## A comparison of electron affinity and band gap across films with (111) faces

This table summarizes calculated values of electron affinity and band gap for 7 films with (111) faces. Each value comes from PBE, as implemented in CP2K.

```
crystal        crystal structure                     film  electron affinity (eV)  band gap (eV)
Cs2SnI6(111)               Fm-3m                   20.9 Å                   5.394           0.31
Cu2O(111)                  Pn-3m                    9.9 Å                   4.396           0.48
Si(111)                  diamond         12.6 Å, H-capped                   3.577           1.19
Cd3Br2F4(111)                  –  10 Å, Br at the surface                   5.268           2.05
Cd3H2F4(111)                   –   10 Å, H at the surface                   3.317           2.26
Ca2OsH6(111)               Fm-3m                    8.3 Å                   0.984           2.77
BaF2(111)               fluorite                    7.2 Å                   1.144           6.05
```

A larger band gap generally goes along with a smaller electron affinity in this set. Not every pair follows this pattern. Although Cd3Br2F4(111) has a larger band gap than Cu2O(111), 2.05 eV versus 0.48 eV, its electron affinity of 5.268 eV is larger than that of Cu2O(111), which is 4.396 eV. Among these crystals, BaF2(111) has the largest band gap, at 6.05 eV, while Cs2SnI6(111) has the smallest, at 0.31 eV.